### Computed maximum atomic spin moment and gap between filled and empty levels for a set of point defects in crystals that contain oxygen

The following table gives the maximum atomic spin moment and gap between filled and empty levels of 13 point defects in crystals that contain oxygen, as calculated in Quantum ESPRESSO with HSE06. The crystal structures had been relaxed with r2SCAN before these calculations were run.

```json
[
  {"crystal": "MgZn2O3", "crystal structure": "Imm2", "defect": "25% Mn", "max. spin moment of an atom (μB)": 4.02, "gap between filled and empty levels (eV)": 2.019},
  {"crystal": "Li3PO4", "crystal structure": "Pmn2_1", "defect": "8.33% Mn", "max. spin moment of an atom (μB)": 3.60, "gap between filled and empty levels (eV)": 1.215},
  {"crystal": "CaCu2O2", "crystal structure": "I4_1/amd", "defect": "25% Co", "max. spin moment of an atom (μB)": 1.80, "gap between filled and empty levels (eV)": 2.160},
  {"crystal": "LiNbO3", "crystal structure": "R3c", "defect": "Pd-doped, cell of 70 atoms", "max. spin moment of an atom (μB)": 0.76, "gap between filled and empty levels (eV)": 2.116},
  {"crystal": "BaSrTi2O6", "crystal structure": "P4mm", "defect": "16.7% N", "max. spin moment of an atom (μB)": 0.66, "gap between filled and empty levels (eV)": 0.000},
  {"crystal": "Sc2TaNbO8", "crystal structure": "Immm", "defect": "12.5% N", "max. spin moment of an atom (μB)": 0.63, "gap between filled and empty levels (eV)": 1.534},
  {"crystal": "Li2Ti6O13", "crystal structure": "C2/m", "defect": "7.69% N", "max. spin moment of an atom (μB)": 0.61, "gap between filled and empty levels (eV)": 1.613},
  {"crystal": "ZnO", "crystal structure": "rock salt", "defect": "25% N", "max. spin moment of an atom (μB)": 0.55, "gap between filled and empty levels (eV)": 0.000},
  {"crystal": "MgSiP2O8", "crystal structure": "Amm2", "defect": "P vacancy (site 2 of 2), cell of 23 atoms", "max. spin moment of an atom (μB)": 0.54, "gap between filled and empty levels (eV)": 2.273},
  {"crystal": "Ba3MgNb2O9", "crystal structure": "P-3m1", "defect": "Ba vacancy (site 1 of 2), cell of 29 atoms", "max. spin moment of an atom (μB)": 0.45, "gap between filled and empty levels (eV)": 0.000},
  {"crystal": "Ca3WO6", "crystal structure": "P2_1/c", "defect": "8.33% Cl", "max. spin moment of an atom (μB)": 0.40, "gap between filled and empty levels (eV)": 1.181},
  {"crystal": "TiO2", "crystal structure": "P6_222", "defect": "16.7% Br", "max. spin moment of an atom (μB)": 0.33, "gap between filled and empty levels (eV)": 0.978},
  {"crystal": "RbSO2F", "crystal structure": "P2_1/m", "defect": "12.5% H", "max. spin moment of an atom (μB)": 0.22, "gap between filled and empty levels (eV)": 2.702}
]
```

Of the crystals in the table, MgZn2O3 with 25% Mn has the largest maximum atomic spin moment, at 4.02 μB, and RbSO2F with 12.5% H has the smallest, at 0.22 μB. The maximum atomic spin moment does not follow the gap between filled and empty levels in any clear way across this set.